Listed here are 15 films with (10-10) faces with their electron affinity, mean nearest-neighbour distance, ionisation energy and minimum direct gap. The values were calculated with r2SCAN+rVV10, using the unnamed plane-wave code.

| crystal | crystal structure | film | electron affinity (eV) | mean nearest-neighbour distance (Å) | ionisation energy (eV) | minimum direct gap (eV) |
|---|---|---|---|---|---|---|
| K2Ge2Pb2O7(10-10) | P-3 | 10.0 Å | 2.2 | 1.95 | 5.05 | 2.84 |
| Ba4CdHgSn2(10-10) | R-3m | 3.5 Å | 2.3 | 3.36 | 2.59 | 0.57 |
| SrNiO3(10-10) | P6_3mc | 9.3 Å | 2.8 | 2.00 | 4.50 | 1.87 |
| Al4As3N(10-10) | – | 14 Å, N at the surface | 3.6 | 2.25 | 4.96 | 1.39 |
| Al4SbAs3(10-10) | – | 14 Å, Sb at the surface | 3.8 | 2.46 | 4.66 | 1.10 |
| AlP(10-10) | wurtzite | 10.0 Å | 3.8 | 2.32 | 5.93 | 2.32 |
| Al4As3P(10-10) | – | 14 Å, P at the surface | 3.8 | 2.39 | 5.73 | 2.13 |
| AlAs(10-10) | – | 14 Å, As at the surface | 3.8 | 2.42 | 5.62 | 2.03 |
| AlInO3(10-10) | P6_3/mmc | 8.5 Å | 4.0 | 1.90 | 5.94 | 2.11 |
| SnPb2Te2Se(10-10) | P-3m1 | 11.8 Å | 4.0 | 2.99 | 4.57 | 0.59 |
| ZrGe2O6(10-10) | P-31m | 12.7 Å | 4.1 | 1.86 | 7.47 | 3.45 |
| In6SbAs2P3(10-10) | P31m | 19.2 Å | 4.1 | 2.58 | 5.02 | 0.87 |
| AlInCu2O4(10-10) | P-3m1 | 8.1 Å | 4.2 | 1.88 | 4.84 | 1.25 |
| CdS(10-10) | wurtzite | 10.7 Å | 4.4 | 2.48 | 6.21 | 1.84 |
| SiGe2Pb3C6(10-10) | P31m | 5.2 Å | 4.5 | 1.87 | 4.68 | 0.20 |

The minimum direct gap ranges from 0.20 eV for SiGe2Pb3C6(10-10) to 3.45 eV for ZrGe2O6(10-10). A higher ionisation energy generally goes with a larger minimum direct gap in this table, with some exceptions. The tendency does not hold for In6SbAs2P3(10-10) and SrNiO3(10-10). With an ionisation energy of 5.02 eV, In6SbAs2P3(10-10) exceeds SrNiO3(10-10) (4.50 eV), while its minimum direct gap of 0.87 eV is smaller than the 1.87 eV of SrNiO3(10-10). Crystals that contain oxygen, 5 in number, show a mean minimum direct gap of 2.30 eV, compared with 1.30 eV for the rest.